Formation energy, effective hole mass and electronic permittivity in crystals of four elements

Below are 7 crystals of four elements. For each, the table gives formation energy, effective hole mass and electronic permittivity, calculated with PBEsol in VASP 6.6.1.

```
crystal	formation energy (eV/atom)	hole mass (mₑ)	electronic relative permittivity
Sc2InBN4 (R-3m)	-0.5809	0.70	10.22
NaAgIBr (R3m)	-0.9261	0.78	4.61
LuYAl2O6 (R32)	-3.4508	0.88	4.19
BaSrHf2O6 (Cmmm)	-3.4809	1.19	4.59
Sc2AlB3N6 (P31m)	-0.8887	1.24	6.73
ZrHfSi2O8 (I-4)	-3.2379	1.44	4.46
Li8PH2N (I-4)	-0.4557	1.67	6.10
```

Crystals with a higher formation energy mostly have a higher electronic permittivity as well. The trend is not strict. One exception is LuYAl2O6 compared with BaSrHf2O6. The formation energy of LuYAl2O6 is higher (-3.4508 eV/atom against -3.4809 eV/atom). Its electronic permittivity, 4.19, is still lower than the 4.59 of BaSrHf2O6.